Point defects in crystals that contain oxygen and their maximum gap near the Fermi level and maximum atomic spin moment

Listed below are 12 point defects in crystals that contain oxygen together with their maximum gap near the Fermi level and maximum atomic spin moment. These values were obtained from calculations with PW91 performed in GPAW 26.7.0. The calculations used structures that had previously been relaxed with PBE.

| crystal | crystal structure | defect | max. gap near the Fermi level (eV) | max. spin moment of an atom (μB) |
|---|---|---|---|---|
| RbBe2BO3F2 | R32 | B vacancy, cell of 35 atoms | 4.6 | 0.51 |
| Y2TaNbO8 | C2 | Hf-doped, cell of 24 atoms | 3.2 | 0.63 |
| Al2GaInO6 | R3 | Ga vacancy, cell of 39 atoms | 3.0 | 0.27 |
| Mg3Zn2O5 | C2/m | Zn vacancy, cell of 29 atoms | 2.8 | 0.15 |
| Hf2SiSnO8 | I-4m2 | Hf vacancy (4-fold site), cell of 23 atoms | 2.7 | 0.32 |
| ScGa2InO6 | R3 | Cd-doped, cell of 40 atoms | 2.4 | 0.07 |
| ZrHfO4 | P-4m2 | Sb-doped, cell of 24 atoms | 2.0 | 0.22 |
| Si3SnO8 | P2/m | 12.5% N | 2.0 | 0.30 |
| NiCO3 | R-3c | 16.7% N | 1.7 | 1.31 |
| InHO2 | Pmn2_1 | P-doped, cell of 32 atoms | 0.6 | 0.29 |
| Na5MnO4 | Pmn2_1 | 12.5% N | 0.4 | 3.33 |
| YInO3 | R32 | P-doped, cell of 30 atoms | 0.4 | 0.27 |

Ordering the crystals by maximum gap near the Fermi level did not bring their maximum atomic spin moment into any evident pattern.